Calculated densities of crystals of the WC type that contain silicon

We calculated the densities of 6 crystals of the WC type that contain silicon using PBE as implemented in the unnamed plane-wave code. The table below collects the values. The average atomic mass came from the formula alone, not from the calculations.

\begin{tabular}{lrr}
\hline
crystal & density (g/cm³) & mean atomic mass (u) \\
\hline
SiC & 3.66 & 20.0 \\
SiN & 3.99 & 21.0 \\
NiSi & 5.50 & 43.4 \\
CuSi & 5.75 & 45.8 \\
CoSi & 6.39 & 43.5 \\
RuSi & 7.93 & 64.6 \\
\hline
\end{tabular}

The density and the mean atomic mass tended to go up together in this table. The tendency did not hold for CoSi and CuSi. Although CoSi had the higher density, 6.39 g/cm³ against 5.75 g/cm³, its mean atomic mass was lower (43.5 u against 45.8 u). The lower density of CuSi came entirely from how much room its atoms took up: 13.23 Å³ per atom, while CoSi needed only 11.31 Å³. That outweighed the heavier atoms of CuSi, because density is mean atomic mass divided by volume per atom. The highest density belonged to RuSi (7.93 g/cm³), the lowest to SiC (3.66 g/cm³).